## Sheets that contain antimony and their calculated band gap and energy above the bulk

For 8 sheets that contain antimony, the band gap and energy above the bulk were calculated with rev-vdW-DF2, using Quantum ESPRESSO, and are collected in the table that follows.

| crystal | form | band gap (eV) | energy above the bulk (J/m²) |
|---|---|---|---|
| GeSb2Te3Se | 2 layers | 0.000 | 0.48 |
| SiPbSbAs | 2 layers | 0.000 | 0.22 |
| InGeSbTe4 | single layer | 0.375 | 0.37 |
| SnSb2Te2S2 | single layer | 0.432 | 0.40 |
| SnBiSbSe4 | single layer | 0.545 | 0.33 |
| Sb4Se3S3 | 2 layers | 0.811 | 0.49 |
| Bi3SbTe4S2 | single layer | 0.925 | 0.32 |
| ScSbSe3 | single layer | 1.185 | 0.37 |

No consistent connection between the energy above the bulk and the band gap can be discerned in these data.